We ran PBEsol calculations in VASP for 13 hafnium-doped crystals. The table shows the resulting density of states near the Fermi level and substitution energy.

| crystal | crystal structure | defect | DOS within 0.4 eV of the Fermi level (states/eV per atom) | substitution energy (eV) |
|---|---|---|---|---|
| WMo2 | CdI2 type | Hf-doped, cell of 27 atoms | 0.5 | −0.4 |
| Ta2NbIr | Heusler | Hf-doped, cell of 32 atoms | 0.5 | 0.7 |
| ZrTaC2 | R-3m | Hf-doped, cell of 28 atoms | 0.3 | −0.6 |
| TiAl3 | C2/m | Hf-doped, cell of 24 atoms | 0.6 | 0.2 |
| TiNb2Mo4 | Fmm2 | Hf-doped, cell of 28 atoms | 0.8 | 0.3 |
| W | bcc | Hf-doped, cell of 32 atoms | 0.4 | −0.3 |
| Ta2NbN3 | P3 | Hf-doped, cell of 36 atoms | 0.1 | −0.9 |
| ScNi2 | cubic Laves | Hf-doped, cell of 24 atoms | 0.8 | 0.1 |
| ThCr2Si2 | I4/mmm | Hf-doped, cell of 25 atoms | 0.8 | 0.8 |
| Zr2Ta5C7 | C2/m | Hf-doped, cell of 28 atoms | 0.3 | −0.9 |
| Ti3Al5Co4 | Pm | Hf-doped, cell of 24 atoms | 0.8 | 0.2 |
| ZrN | rock salt | Hf-doped, cell of 32 atoms | 0.3 | −0.1 |
| YOs2 | P6_3/mmc | Hf-doped, cell of 36 atoms | 0.9 | −0.1 |

Split the table into two groups. The 3 crystals that contain zirconium have a mean substitution energy of −0.5 eV. The rest have a mean of 0.1 eV. Crystals with a higher substitution energy tend to have a higher density of states near the Fermi level as well. The trend is not strict. For Hf-doped Ta2NbIr the substitution energy is 0.7 eV, for Hf-doped YOs2 it is −0.1 eV. So Hf-doped Ta2NbIr has the higher substitution energy. But the density of states near the Fermi level of Hf-doped Ta2NbIr (0.5 states/eV per atom) is lower than that of Hf-doped YOs2 (0.9 states/eV per atom).

We treat neutral defects only. The energies assume exchange of atoms with the pure elements.